The table below lists the volume per atom, band gap and density of 9 crystals of four elements, calculated with r2SCAN in GPAW 26.7.0.

| crystal | volume per atom (Å³) | band gap (eV) | density (g/cm³) |
|---|---|---|---|
| SrCa2P2O8 (R-3m) | 11.87 | 6.1 | 3.85 |
| SnPbSeS (Amm2) | 26.93 | 0.9 | 6.74 |
| NaGaTeSe (P4mm) | 24.58 | 0.0 | 5.05 |
| HfTiWC2 (R3m) | 12.55 | 0.0 | 11.49 |
| ScCuTeS (Pmm2) | 21.71 | 0.0 | 5.13 |
| Y2PTe2S (P-3m1) | 24.62 | 0.0 | 5.58 |
| Ga2In2SbAs3 (Amm2) | 27.06 | 0.0 | 5.49 |
| TiVSiGe (Pmmn) | 14.41 | 0.0 | 5.75 |
| HfV5CN5 (P3m1) | 9.36 | 0.0 | 7.62 |

Of all entries, Ga2In2SbAs3 had the largest volume per atom (27.06 Å³) and HfV5CN5 the smallest (9.36 Å³). Across these crystals, the volume per atom gave no useful indication of the density. For reference, density equals mean atomic mass over volume per atom. Taking the mass in u and the volume in Å³, a factor of 1.6605 converted the result to g/cm³. Averaged over the 3 crystals that contain sulfur, the volume per atom was 24.42 Å³. For the rest it was 16.64 Å³.